The band gap and electron affinity of 14 films with (11-20) faces are given in the table. All of them were obtained from calculations with revTPSS in VASP. For the crystal structures, a relaxation with another method, PBEsol, was done first.

| crystal | crystal structure | film | band gap (eV) | electron affinity (eV) |
|---|---|---|---|---|
| MgHgTeSe(11-20) | P3m1 | 4.4 Å | 2.264 | 3.591 |
| SnPbSeS(11-20) | R3m | 4.2 Å | 1.466 | 3.243 |
| Ge2TeS(11-20) | R3m | 6.0 Å | 0.515 | 4.211 |
| SrCdF4(11-20) | R-3m | 7.9 Å | 4.332 | 2.329 |
| Al2AsP(11-20) | R3m | 13.8 Å | 0.896 | 4.650 |
| KMgAs(11-20) | P6_3mc | 8.9 Å | 0.798 | 1.848 |
| Cd2PI(11-20) | P3m1 | 6.5 Å | 1.744 | 3.612 |
| Pb2TeSe(11-20) | R-3m | 8.9 Å | 1.021 | 3.743 |
| CaSb2O6(11-20) | P-31m | 5.3 Å | 2.096 | 5.223 |
| AlInTeC(11-20) | R3m | 7.7 Å | 1.082 | 3.812 |
| Na4HgP2(11-20) | R-3m | 12.4 Å | 0.827 | 2.676 |
| SnPbSe2(11-20) | R-3m | 4.3 Å | 1.354 | 3.311 |
| PbS(11-20) | NiAs type | 12.2 Å | 0.663 | 3.619 |
| Ga5As4P(11-20) | R3m | 7.9 Å | 0.993 | 4.049 |

- The electron affinity is largest for CaSb2O6(11-20) (5.223 eV) and smallest for KMgAs(11-20) (1.848 eV).
- There is no clear pattern linking the electron affinity to the band gap in these data.
- Although MgHgTeSe(11-20) and PbS(11-20) hardly differ in electron affinity (3.591 eV, 3.619 eV), they differ clearly in band gap (2.264 eV, 0.663 eV).